We calculate the effective electron mass and band gap of 16 crystals of four elements with LDA, running SIESTA, and collect the results in this table. The mean atomic mass column needs only the formula of each crystal, not a calculation.

```
crystal      structure  electron mass (mₑ)  band gap (eV)  mean atomic mass (u)
Na2SbPN4           I-4               0.415            2.5                  31.8
HfSi2Ge3N8          C2               0.410            1.9                  40.3
ZnAlPS             R3m               0.356            2.1                  38.8
ZnAl2SiO6         I4/m               0.333            1.8                  24.3
ZrHfPb2O6          R3m               0.325            2.8                  78.0
Li2GaBiO4        P-3m1               0.297            1.0                  44.6
Si2Sn2SO7           Cm               0.293            0.5                  36.5
KNaLi2Te2         Pmma               0.245            2.1                  55.2
BaGeCO            P3m1               0.159            0.6                  59.5
MgCd3Se2S2        Amm2               0.118            1.2                  72.9
Zn5Te2SeS2         R3m               0.103            0.3                  72.5
GaAgSeS             Cc               0.094            0.7                  72.2
AlGaIn3N5          R3m               0.077            0.4                  51.1
Al2Ga2InAs5         Cm               0.052            0.8                  68.3
Al2GaIn2As5         C2               0.049            0.8                  72.8
AlGa5Sb4As2       C222               0.024            0.3                  84.4
```

In most cases, a crystal whose band gap is larger also has a larger effective electron mass. The tendency does not hold for Al2GaIn2As5 and Zn5Te2SeS2. Although Al2GaIn2As5 has a larger band gap (0.8 eV, against 0.3 eV for Zn5Te2SeS2), its effective electron mass of 0.049 mₑ is smaller than the 0.103 mₑ of Zn5Te2SeS2. The 3 crystals that contain arsenic have a mean effective electron mass of 0.042 mₑ. The others average 0.248 mₑ.

Expect band gaps from LDA to be smaller than measured band gaps in most cases.